## Crystals of two elements: minimum direct gap, mean nearest-neighbour distance and density

We ran r2SCAN-L calculations in VASP on 9 crystals of two elements, and what you see in the table are the resulting minimum direct gap, mean nearest-neighbour distance and density. The mean atomic mass column is just worked out from the formula of each crystal.

\begin{tabular}{lrrrr}
\hline
crystal & minimum direct gap (eV) & mean atomic mass (u) & mean nearest-neighbour distance (Å) & density (g/cm³) \\
\hline
PbS (rock salt) & 0.707 & 120 & 2.9904 & 7.4 \\
Li2O (antifluorite) & 5.985 & 10 & 1.9743 & 2.1 \\
Se2C (C222\_1) & 0.988 & 57 & 2.0042 & 4.5 \\
SiSe2 (C222\_1) & 2.094 & 62 & 2.2894 & 3.6 \\
Cu3As (ReO3 type) & 0.914 & 66 & 2.2807 & 4.6 \\
AlP (P4\_2/mnm) & 2.113 & 29 & 2.3460 & 2.3 \\
SiC (wurtzite) & 4.291 & 20 & 1.8827 & 3.2 \\
Ga2Ru (Fddd) & 1.069 & 80 & 2.5679 & 9.4 \\
Ga4C3 (R-3m) & 1.175 & 45 & 2.0137 & 6.0 \\
\hline
\end{tabular}

Now compare mean atomic mass with minimum direct gap: crystals with a higher mean atomic mass mostly have a smaller minimum direct gap. If you compare SiSe2 with Se2C, it goes against the trend. SiSe2 has the higher mean atomic mass (62 u against 57 u), and still its minimum direct gap (2.094 eV) is larger than that of Se2C (0.988 eV). For minimum direct gap, the two ends are Li2O at 5.985 eV and PbS at 0.707 eV.